# Worked example: electron–phonon coupling constant and maximum zone-centre phonon frequency without LO shift of crystals of four elements

The table below lists the electron–phonon coupling constant and maximum zone-centre phonon frequency without LO shift of 9 crystals of four elements, all calculated with PBEsol in the unnamed code.

| crystal | electron–phonon coupling λ | max. phonon at Γ, no LO shift (cm⁻¹) |
|---|---|---|
| Li2YB2C (I4/mmm) | 0.52 | 1404.0 |
| HfTaNb2N4 (P-6m2) | 0.21 | 656.0 |
| TaW2CN2 (Amm2) | 0.59 | 667.6 |
| TiPtSiGe (Pmn2_1) | 0.28 | 370.4 |
| RuW2MoC4 (Pmm2) | 0.36 | 741.2 |
| Ta2Mo2CN (I-4m2) | 0.47 | 684.0 |
| NiPtSiGe (Pmn2_1) | 0.30 | 445.8 |
| WMoSi2Ge2 (Cmmm) | 0.11 | 394.4 |
| TiAlWC (P-6m2) | 0.48 | 707.4 |

Compare the maximum zone-centre phonon frequency without LO shift with the electron–phonon coupling constant: where one is higher, the other is usually larger too. The tendency does not hold for RuW2MoC4 and TaW2CN2. The maximum zone-centre phonon frequency without LO shift of RuW2MoC4 is higher, 741.2 cm⁻¹ against 667.6 cm⁻¹, but its electron–phonon coupling constant, 0.36, is smaller than that of TaW2CN2, 0.59.